The mean nearest-neighbour distance and bulk modulus reported here for 9 crystals of space group C2/m are calculated values. They were obtained with SevenNet, using SevenNet-0.

```
crystal,mean nearest-neighbour distance (Å),bulk modulus (GPa)
Sn6Te5Se,3.11,39
Li2VFeS4,2.39,49
Na3TiCo2O6,2.11,88
Hf5As5O2,2.38,120
TaNbAl2Se8,2.52,46
Pb6Se5O,2.85,26
Na6I5Cl,3.08,15
Mg4ZnCdO6,2.10,148
MnFe5,2.43,77
```

With 148 GPa, Mg4ZnCdO6 has the highest bulk modulus of all crystals in the table, whereas the bulk modulus of Na6I5Cl is lowest, at 15 GPa. Where the bulk modulus is higher, the mean nearest-neighbour distance is mostly smaller. One deviation from the trend is found when Sn6Te5Se is compared with Pb6Se5O: with a higher bulk modulus (39 GPa against 26 GPa), Sn6Te5Se nevertheless has a mean nearest-neighbour distance that is larger (3.11 Å against 2.85 Å). The 4 crystals that contain oxygen have a mean bulk modulus of 96 GPa, whereas the mean for the remaining crystals is 45 GPa.